This memo covers 9 crystals that contain molybdenum. Their minimum direct gaps were calculated with Quantum ESPRESSO using LDA, and the results are tabulated below. The crystal structures were relaxed beforehand with rev-vdW-DF2. The mean atomic mass is derived from the formula, not from the calculations.

```
crystal	structure	minimum direct gap (eV)	mean atomic mass (u)
WMoTe3S	P3m1	0.4	115.77
WMo3Te7Se	P3m1	0.6	120.32
WMoTe4	P-3m1	0.9	131.70
WMoTe2Se2	Cm	0.9	115.49
WMo3Te8	P-6m2	0.9	124.37
MoTe2	P6_3/mmc	1.0	117.05
WMoS4	P-6m2	1.5	68.01
WMo3O12	Pm	2.2	41.48
MoO3	P2_1/m	2.6	35.99
```

The minimum direct gap ranges from 0.4 eV for WMoTe3S to 2.6 eV for MoO3. There is a general tendency for the minimum direct gap to be smaller where the mean atomic mass is higher. Compare WMoTe4 with WMoTe3S: mean atomic mass 131.70 u against 115.77 u, minimum direct gap 0.9 eV against 0.4 eV. Here the higher mean atomic mass comes with a larger minimum direct gap, contrary to the tendency. Splitting the table, the 6 crystals that contain tellurium give a mean minimum direct gap of 0.8 eV and the others 2.1 eV.